# Table of work function, maximum atomic spin moment and density of states near the Fermi level for films that contain oxygen

Listed below are 7 films that contain oxygen with their work function, maximum atomic spin moment and density of states near the Fermi level, as obtained from HSE06 calculations in the unnamed plane-wave code. All structures had been relaxed with PBEsol before these calculations.

<table>
<tr><th>crystal</th><th>crystal structure</th><th>film</th><th>work function (eV)</th><th>max. spin moment of an atom (μB)</th><th>DOS within 0.2 eV of the Fermi level (states/eV per atom)</th></tr>
<tr><td>NaCr2Ag3O4(10-10)</td><td>–</td><td>10 Å, Na at the surface</td><td>3.212</td><td>2.6</td><td>0.120</td></tr>
<tr><td>Cr2CuAg3O4(10-10)</td><td>–</td><td>10 Å, Cu at the surface</td><td>4.918</td><td>2.6</td><td>0.128</td></tr>
<tr><td>CrAg2O2(10-10)</td><td>–</td><td>10 Å, Ag at the surface</td><td>4.594</td><td>2.6</td><td>0.122</td></tr>
<tr><td>V4SeO7(110)</td><td>–</td><td>13 Å, Se at the surface</td><td>5.659</td><td>1.2</td><td>0.074</td></tr>
<tr><td>Ti8V4C3O3(110)</td><td>–</td><td>7 Å, V at the surface</td><td>3.035</td><td>1.8</td><td>0.269</td></tr>
<tr><td>Mn2ZnO6(10-10)</td><td>P-31m</td><td>12.4 Å</td><td>8.069</td><td>2.6</td><td>0.110</td></tr>
<tr><td>Ti8Cr4C3O3(110)</td><td>–</td><td>7 Å, Cr at the surface</td><td>3.382</td><td>2.9</td><td>0.246</td></tr>
</table>

The highest density of states near the Fermi level in the table belongs to Ti8V4C3O3(110) (0.269 states/eV per atom), the lowest density of states near the Fermi level to V4SeO7(110) (0.074 states/eV per atom). Where the work function is larger, the density of states near the Fermi level is mostly lower. The tendency does not hold in every case. Compare Cr2CuAg3O4(10-10) and NaCr2Ag3O4(10-10): the former has the larger work function (4.918 eV against 3.212 eV), but its density of states near the Fermi level is higher (0.128 states/eV per atom against 0.120 states/eV per atom).